We calculated mean nearest-neighbour distance and minimum direct gap for 15 crystals of two elements. The method was rSCAN and the program was VASP. The results are collected in the table below. The mean atomic mass is not a calculated result. It follows directly from the formula of each crystal.

```
crystal               mean nearest-neighbour distance (Å)  mean atomic mass (u)  minimum direct gap (eV)
BeO (P4_2/mnm)                                       1.61                  12.5                     8.15
Be2C (antifluorite)                                  1.87                  10.0                     4.63
TiO2 (I4_1/amd)                                      1.94                  26.6                     2.85
TiO2 (P4_2/mnm)                                      1.95                  26.6                     2.19
Ag2O (Pn-3m)                                         2.06                  77.2                     0.24
RbO (Immm)                                           2.16                  50.7                     2.35
Lu2O3 (P-3m1)                                        2.22                  79.6                     4.49
CdS2 (Pa-3)                                          2.28                  58.8                     1.84
SiGe (Pmma)                                          2.39                  50.4                     0.80
OsAs2 (Pnnm)                                         2.46                 113.4                     1.08
InP (wurtzite)                                       2.55                  72.9                     1.09
Na2Se (antifluorite)                                 2.94                  41.7                     2.61
PbCl2 (fluorite)                                     3.01                  92.7                     4.45
SrCl2 (fluorite)                                     3.02                  52.8                     5.95
TlCl (CsCl type)                                     3.32                 119.9                     2.47
```

Of all the crystals here, TlCl has the largest mean nearest-neighbour distance, with 3.32 Å. The smallest mean nearest-neighbour distance is found for BeO, with 1.61 Å. On the whole, a larger mean nearest-neighbour distance goes with a higher mean atomic mass in this table. A few crystals may not follow this. The tendency does not hold everywhere. Take Na2Se and Ag2O. The mean nearest-neighbour distance of Na2Se is 2.94 Å and that of Ag2O is 2.06 Å, so Na2Se has the larger mean nearest-neighbour distance. Even so, the mean atomic mass of Na2Se is lower than that of Ag2O, 41.7 u compared with 77.2 u. SrCl2 and Lu2O3 also go against the tendency. With 3.02 Å, the mean nearest-neighbour distance of SrCl2 is larger than the 2.22 Å of Lu2O3. Its mean atomic mass, however, is lower, at 52.8 u compared with 79.6 u.